Calculated mean nearest-neighbour distance, surface energy and work function of films with (110) faces

The table below lists the mean nearest-neighbour distance, surface energy and work function of 7 films with (110) faces, as calculated with PBE in Quantum ESPRESSO 7.5.

| crystal | crystal structure | film | mean nearest-neighbour distance (Å) | surface energy (J/m²) | work function (eV) |
|---|---|---|---|---|---|
| In(110) | bcc | 16.2 Å | 3.2752 | 0.327 | 3.89 |
| LiCuPd2(110) | Heusler | 4.2 Å | 2.5865 | 1.180 | 4.35 |
| Al2CoRh(110) | P4/mmm | 8.3 Å | 2.4754 | 1.965 | 4.86 |
| TlBi(110) | zinc blende | 9.9 Å | 3.0107 | 0.170 | 4.20 |
| InBi(110) | zinc blende | 12.1 Å | 2.9478 | 0.261 | 4.11 |
| TiAlNiRu(110) | P4mm | 4.3 Å | 2.4664 | 1.870 | 4.51 |
| Cu3Pt(110) | Pmmm | 6.5 Å | 2.5856 | 1.356 | 5.01 |

Across the table, crystals with a higher surface energy mostly have a smaller mean nearest-neighbour distance, although the link is not strict. The tendency does not hold for In(110) and TlBi(110). Here the crystal with the higher surface energy is In(110) (0.327 J/m² against 0.170 J/m²), but the mean nearest-neighbour distance of In(110) (3.2752 Å) is larger than that of TlBi(110) (3.0107 Å). The highest surface energy in this set belongs to Al2CoRh(110) (1.965 J/m²), and the lowest surface energy belongs to TlBi(110) (0.170 J/m²).